**Minimum direct gaps of crystals that contain tellurium**

For 13 crystals that contain tellurium, the table reports minimum direct gaps as obtained from calculations with HSE06@PBE. These calculations were carried out in GPAW. All calculations start from structures that had been relaxed with r2SCAN. Mean atomic masses are fixed by the composition. They do not depend on the calculations.

| crystal | minimum direct gap (eV) | mean atomic mass (u) |
|---|---|---|
| Mg6TeSe3S2 (P3m1) | 2.144 | 47.9 |
| Mg3CdTe2S2 (Cmm2) | 2.161 | 63.1 |
| K2Te (antifluorite) | 2.896 | 68.6 |
| Sr2Hf2TeO5 (I422) | 2.933 | 74.0 |
| Zn2TeSe (P3m1) | 1.326 | 84.3 |
| Cd3TeS2 (Cmc2_1) | 1.766 | 88.2 |
| Sr4Te3S (Pm-3m) | 2.695 | 95.7 |
| ZnCdTeSe (R3m) | 1.464 | 96.1 |
| Al2HgTe4 (I-4) | 1.857 | 109.3 |
| ZnCd5Te6 (P31m) | 1.459 | 116.1 |
| ZnCd3HgTe4Se (C222) | 1.021 | 119.3 |
| InBi3Te5Se (Cm) | 1.142 | 145.9 |
| Pb4Te3S (C2/m) | 1.051 | 155.5 |

Across the table, the minimum direct gap is largest for Sr2Hf2TeO5 and smallest for ZnCd3HgTe4Se. The two values are 2.933 eV and 1.021 eV. Where the mean atomic mass is higher, the minimum direct gap is usually smaller. A counterexample is found in Al2HgTe4 and Zn2TeSe. With 109.3 u against 84.3 u, Al2HgTe4 has the higher mean atomic mass. With 1.857 eV against 1.326 eV, its minimum direct gap is still larger than that of Zn2TeSe. Another exception involves Sr2Hf2TeO5 and Mg6TeSe3S2. Here Sr2Hf2TeO5 has a higher mean atomic mass, 74.0 u versus 47.9 u. Its minimum direct gap of 2.933 eV is still larger than the 2.144 eV of Mg6TeSe3S2. Crystals that contain zinc number 4 in this table. Their mean minimum direct gap is 1.317 eV, compared with 2.072 eV for the others. Sr4Te3S and ZnCdTeSe have nearly the same mean atomic mass, 95.7 u and 96.1 u. Their minimum direct gaps differ clearly, at 2.695 eV and 1.464 eV.